The outward shift of the neighbours, defect formation energy and maximum shift of a host atom of 6 mercury vacancies in crystals that contain sulfur follow, all computed in MACE 0.3.16 with MACE-MPA-0.

| crystal | crystal structure | defect | mean outward shift of neighbours (Å) | defect formation energy (eV) | max. shift of a host atom (Å) |
|---|---|---|---|---|---|
| Hg6Te3Se2S | P3m1 | Hg vacancy (site 6 of 6), cell of 35 atoms | -0.112 | 0.94 | 0.281 |
| MgHgS2 | R3m | Hg vacancy, cell of 27 atoms | -0.145 | 2.10 | 0.198 |
| Cd3HgTe2SeS | Cm | Hg vacancy, cell of 31 atoms | -0.191 | 0.96 | 0.391 |
| Zn3Hg2Se3S2 | R3m | Hg vacancy (next to 3 S and 1 Se), cell of 29 atoms | -0.226 | 1.45 | 0.334 |
| Hg3Te2S | P3m1 | Hg vacancy (next to 4 Te), cell of 23 atoms | -0.270 | 0.67 | 0.302 |
| ZnHgS2 | R3m | Hg vacancy (site 1 of 2), cell of 31 atoms | -0.295 | 1.48 | 0.407 |

Of all entries, the Hg vacancy in Hg6Te3Se2S has the largest outward shift of the neighbours, -0.112 Å, and the Hg vacancy in ZnHgS2 the smallest, -0.295 Å. Crystals with a larger outward shift of the neighbours tend to have a smaller maximum shift of a host atom. Exceptions exist, among them the Hg vacancy in Cd3HgTe2SeS and the Hg vacancy in Hg3Te2S. The outward shift of the neighbours of the Hg vacancy in Cd3HgTe2SeS is larger (-0.191 Å versus -0.270 Å), while its maximum shift of a host atom is larger (0.391 Å versus 0.302 Å). Of the crystals listed, 3 contain selenium. Their mean outward shift of the neighbours is -0.176 Å, that of the others -0.237 Å.

All defects here carry no charge, and their energies assume exchange of atoms with the pure elements.